The volume per atom and formation energy of 10 crystals of space group P-6m2 were calculated with PET-MAD-S 1.6, using UPET, and are collected in the table.

| crystal | volume per atom (Å³) | formation energy (eV/atom) |
|---|---|---|
| TaNb6C7 | 11.659 | -0.34 |
| Zr5HfN6 | 11.941 | -1.97 |
| TiRuWC | 12.637 | -0.41 |
| Mo2AsP | 15.255 | -0.48 |
| TaAl6W | 15.260 | -0.10 |
| GaIr2Sb | 17.910 | -0.24 |
| CdCu2Sn | 18.353 | 0.10 |
| InAg3 | 18.893 | 0.04 |
| Ge2PbC | 20.888 | 0.63 |
| Be3TlBi2P | 22.043 | 0.13 |

At 22.043 Å³, the volume per atom of Be3TlBi2P is the largest in the table. That of TaNb6C7, 11.659 Å³, is the smallest. Crystals with a higher formation energy mostly have a larger volume per atom as well. Compare TaNb6C7 with Mo2AsP: the formation energy is -0.34 eV/atom and -0.48 eV/atom respectively, so TaNb6C7 has the higher formation energy, yet its volume per atom is smaller (11.659 Å³ against 15.255 Å³).